Each row of the table is one of 6 crystals of space group I4/mmm that contain nitrogen, and the columns give the Fermi velocity and lattice parameter a. All values come from calculations with PBE+D3(BJ), run in VASP.

| crystal | mean Fermi velocity (×10⁵ m/s) | a (Å) |
|---|---|---|
| SrN2 | 5.1 | 3.8024 |
| CaN2 | 5.5 | 3.5593 |
| MgN2 | 4.2 | 3.2686 |
| TiN | 3.8 | 2.9033 |
| WN | 3.7 | 2.8253 |
| CrN | 3.2 | 2.6344 |

SrN2 has the largest lattice parameter a in this set, 3.8024 Å, while CrN has the smallest, 2.6344 Å. Crystals with a larger lattice parameter a mostly have a higher Fermi velocity as well, though not in every case. SrN2 and CaN2 go against this tendency. The lattice parameter a of SrN2 (3.8024 Å) is larger than that of CaN2 (3.5593 Å), yet its Fermi velocity (5.1 ×10⁵ m/s) is lower than the Fermi velocity of CaN2 (5.5 ×10⁵ m/s). The series MgN2 3.2686 Å, CaN2 3.5593 Å, SrN2 3.8024 Å replaces one element by the next heavier member of its group each time. The lattice parameter a increases at each step.